Calculated values of mean nearest-neighbour distance and surface energy for 8 films with (010) faces that contain nitrogen follow. Method: PET-OMat-S. Program: UPET.

| crystal | crystal structure | film | mean nearest-neighbour distance (Å) | surface energy (J/m²) |
|---|---|---|---|---|
| Zr3Hf2N5(010) | Immm | 4.5 Å | 2.20 | 1.2 |
| Sc3InN4(010) | P2_1/m | 6.5 Å | 2.09 | 2.1 |
| ScAlGaN3(010) | Imm2 | 4.4 Å | 2.08 | 0.9 |
| Ta3CN2(010) | Ama2 | 9.0 Å | 2.05 | 3.0 |
| Ti4CN3(010) | C2/m | 7.5 Å | 2.04 | 2.8 |
| AlGaIn2N4(010) | Cm | 6.7 Å | 1.94 | 1.4 |
| B4PN3(010) | Cm | 4.1 Å | 1.56 | 1.5 |
| SrN6(010) | Fddd | 14.4 Å | 1.40 | 0.3 |

Sorting by the mean nearest-neighbour distance gives no recognizable order in the surface energy. Although ScAlGaN3(010) and Ta3CN2(010) are close in mean nearest-neighbour distance (2.08 Å and 2.05 Å), the surface energy of ScAlGaN3(010) is 0.9 J/m² and that of Ta3CN2(010) is 3.0 J/m². Zr3Hf2N5(010) has the largest mean nearest-neighbour distance in the table (2.20 Å), and SrN6(010) has the smallest mean nearest-neighbour distance (1.40 Å).